### Calculated density of states near the Fermi level, change in volume per atom and distance to the site's neighbours of point defects in crystals that contain molybdenum

We consider 10 point defects in crystals that contain molybdenum. For each of them, density of states near the Fermi level, change in volume per atom and distance to the site's neighbours were calculated with r2SCAN+D3(BJ), using the unnamed plane-wave code.

```
crystal	crystal structure	defect	DOS within 0.4 eV of the Fermi level (states/eV per atom)	change in volume (%)	mean distance to neighbours (Å)
GaMo2C	P6_3/mmc	Sn-doped, cell of 32 atoms	0.56	1.588	2.9371
ZrMo3Te8	Pm	Br-doped, cell of 24 atoms	0.48	3.162	2.8097
TaMoSe2S2	P-6m2	Cl-doped, cell of 24 atoms	0.26	0.369	2.5770
TaW2MoS8	Pmm2	Cl-doped, cell of 24 atoms	0.12	-0.064	2.4937
Nb2WMoS8	Pmm2	Ga-doped, cell of 48 atoms	0.37	0.135	2.4901
ReWMo2Se8	Imm2	6.25% P	0.22	-2.241	2.4148
AlMoB	Cmcm	25% W	0.20	-0.036	2.3447
MoN	WC type	S-doped, cell of 36 atoms	0.52	2.542	2.3131
TaMo3S8	P-6m2	12.5% N	0.06	-4.538	2.0347
TaWMoS6	P3m1	N-doped, cell of 36 atoms	0.26	-0.925	2.0092
```

Look at the column for the density of states near the Fermi level. Its largest entry, 0.56 states/eV per atom, is that of Sn-doped GaMo2C. Its smallest entry, 0.06 states/eV per atom, is that of TaMo3S8 with 12.5% N. There is a general trend between the change in volume per atom and the density of states near the Fermi level. It is not strict, but a larger change in volume per atom mostly means a higher density of states near the Fermi level.

Br-doped ZrMo3Te8 and Sn-doped GaMo2C run against this tendency. Although Br-doped ZrMo3Te8 has the larger change in volume per atom (3.162 %, compared with 1.588 % for Sn-doped GaMo2C), its density of states near the Fermi level of 0.48 states/eV per atom is lower than the 0.56 states/eV per atom of Sn-doped GaMo2C. We find the same kind of exception for Cl-doped TaW2MoS8 and ReWMo2Se8 with 6.25% P. Here Cl-doped TaW2MoS8 has the larger change in volume per atom, -0.064 % compared with -2.241 %. Its density of states near the Fermi level should then follow the tendency. Instead, the density of states near the Fermi level of Cl-doped TaW2MoS8 is lower, at 0.12 states/eV per atom compared with 0.22 states/eV per atom for ReWMo2Se8 with 6.25% P. Of the crystals in the table, 4 contain tantalum. Their average density of states near the Fermi level is 0.17 states/eV per atom. For the remaining crystals the average is 0.39 states/eV per atom.